Results for crystals that contain oxygen: mean nearest-neighbour distance, formation energy and band gap

This section turns to 8 crystals that contain oxygen, whose mean nearest-neighbour distance, formation energy and band gap were computed with WC as implemented in SIESTA and are listed in the table that follows. Unlike the other columns, the mean atomic mass is not calculated but simply follows from the formula of each crystal. Band gaps calculated with WC are usually smaller than the measured ones.

| crystal | mean nearest-neighbour distance (Å) | mean atomic mass (u) | formation energy (eV/atom) | band gap (eV) |
|---|---|---|---|---|
| YVO4 (I4_1/amd) | 1.8093 | 34.0 | −3.19 | 2.9 |
| Nb3N2O3 (Cmc2_1) | 1.9722 | 44.3 | −2.02 | 0.0 |
| KZn4AsO3 (P-6m2) | 2.0909 | 47.1 | −0.99 | 0.2 |
| Hf2SiSnO8 (Pm) | 1.9507 | 52.6 | −2.95 | 2.5 |
| TaSbO5 (I4mm) | 1.9023 | 54.7 | −1.77 | 1.4 |
| La5AlO9 (R3) | 2.1770 | 57.7 | −3.43 | 3.8 |
| ZrTi2Pb3O9 (Pmm2) | 2.0409 | 63.5 | −2.53 | 2.1 |
| Nb4As2O (P-6m2) | 2.3104 | 76.8 | −0.75 | 0.0 |

Looking across the table, the formation energy is mostly lower where the band gap is larger, even if this does not hold for every pair of crystals. The comparison between KZn4AsO3 and Nb3N2O3 does not fit this picture. The band gap of KZn4AsO3 is 0.2 eV, larger than the 0.0 eV of Nb3N2O3, but the formation energy of KZn4AsO3 is higher, at −0.99 eV/atom compared with −2.02 eV/atom.